The table lists ionisation energy and band gap for 10 sheets that contain sulfur, calculated with r2SCAN+D3(BJ) in VASP. Before the property calculations, each structure was relaxed with PBE+D3(BJ).

```json
[
  {"crystal": "Al2SeS", "form": "2 layers", "ionisation energy (eV)": 6.1, "band gap (eV)": 2.04},
  {"crystal": "SnS2", "form": "5 layers", "ionisation energy (eV)": 6.9, "band gap (eV)": 1.67},
  {"crystal": "Bi2S3", "form": "2 layers", "ionisation energy (eV)": 5.7, "band gap (eV)": 1.64},
  {"crystal": "LaBiS2O", "form": "single layer", "ionisation energy (eV)": 5.3, "band gap (eV)": 1.13},
  {"crystal": "SnSeS", "form": "single layer", "ionisation energy (eV)": 6.4, "band gap (eV)": 1.22},
  {"crystal": "InS", "form": "2 layers", "ionisation energy (eV)": 6.4, "band gap (eV)": 1.84},
  {"crystal": "Sb4Te4SeS", "form": "single layer", "ionisation energy (eV)": 5.0, "band gap (eV)": 0.92},
  {"crystal": "Bi4Se3S3", "form": "single layer", "ionisation energy (eV)": 6.4, "band gap (eV)": 1.30},
  {"crystal": "Bi2S2O", "form": "single layer", "ionisation energy (eV)": 5.1, "band gap (eV)": 1.17},
  {"crystal": "GaS", "form": "single layer", "ionisation energy (eV)": 6.6, "band gap (eV)": 2.87}
]
```

SnS2 has the highest ionisation energy in the table (6.9 eV), and Sb4Te4SeS has the lowest ionisation energy (5.0 eV). Crystals with a larger band gap tend to have a higher ionisation energy. An exception: Al2SeS has a larger band gap than SnS2 (2.04 eV against 1.67 eV), yet its ionisation energy is lower (6.1 eV against 6.9 eV). Crystals that contain bismuth (4 in the table) average 5.6 eV in ionisation energy, while the others average 6.2 eV.